For 9 crystals that contain aluminium, the table lists density of states near the Fermi level, volume per atom and formation energy. These are calculated values, obtained with PBE in Quantum ESPRESSO 7.5. Unlike the other values, the mean atomic mass does not depend on the calculations, only on the formula.

```json
[
  {"crystal": "TaAl2Pt", "structure": "I4/mmm", "mean atomic mass (u)": 107.5, "DOS within 0.2 eV of the Fermi level (states/eV per atom)": 0.59, "volume per atom (Å³)": 15.926, "formation energy (eV/atom)": -0.3011},
  {"crystal": "Al2CoPt2", "structure": "Imm2", "mean atomic mass (u)": 100.6, "DOS within 0.2 eV of the Fermi level (states/eV per atom)": 0.65, "volume per atom (Å³)": 14.051, "formation energy (eV/atom)": -0.4854},
  {"crystal": "Zr2HfAl", "structure": "Heusler", "mean atomic mass (u)": 97.0, "DOS within 0.2 eV of the Fermi level (states/eV per atom)": 1.40, "volume per atom (Å³)": 20.877, "formation energy (eV/atom)": -0.0957},
  {"crystal": "Al3Pd2", "structure": "P-3m1", "mean atomic mass (u)": 58.8, "DOS within 0.2 eV of the Fermi level (states/eV per atom)": 0.24, "volume per atom (Å³)": 16.258, "formation energy (eV/atom)": -0.7607},
  {"crystal": "AlRu2BiO6", "structure": "R3", "mean atomic mass (u)": 53.4, "DOS within 0.2 eV of the Fermi level (states/eV per atom)": 0.92, "volume per atom (Å³)": 11.588, "formation energy (eV/atom)": -1.2450},
  {"crystal": "Al3FeNi3Ag", "structure": "P4mm", "mean atomic mass (u)": 52.6, "DOS within 0.2 eV of the Fermi level (states/eV per atom)": 0.64, "volume per atom (Å³)": 12.564, "formation energy (eV/atom)": -0.3648},
  {"crystal": "Al2NiCu", "structure": "P4/mmm", "mean atomic mass (u)": 44.1, "DOS within 0.2 eV of the Fermi level (states/eV per atom)": 0.24, "volume per atom (Å³)": 12.663, "formation energy (eV/atom)": -0.4354},
  {"crystal": "SrAl2SnO6", "structure": "P4/mmm", "mean atomic mass (u)": 35.6, "DOS within 0.2 eV of the Fermi level (states/eV per atom)": 0.28, "volume per atom (Å³)": 10.620, "formation energy (eV/atom)": -2.2174},
  {"crystal": "LaTiAl2O6", "structure": "P4/mmm", "mean atomic mass (u)": 33.7, "DOS within 0.2 eV of the Fermi level (states/eV per atom)": 0.19, "volume per atom (Å³)": 10.273, "formation energy (eV/atom)": -2.7453}
]
```

On the whole, crystals with a larger volume per atom also have a higher mean atomic mass, though not without exceptions. Zr2HfAl has a larger volume per atom than TaAl2Pt (20.877 Å³ against 15.926 Å³), but its mean atomic mass, 97.0 u, is lower than that of TaAl2Pt, 107.5 u. The volume per atom ranges from 10.273 Å³ for LaTiAl2O6 up to 20.877 Å³ for Zr2HfAl.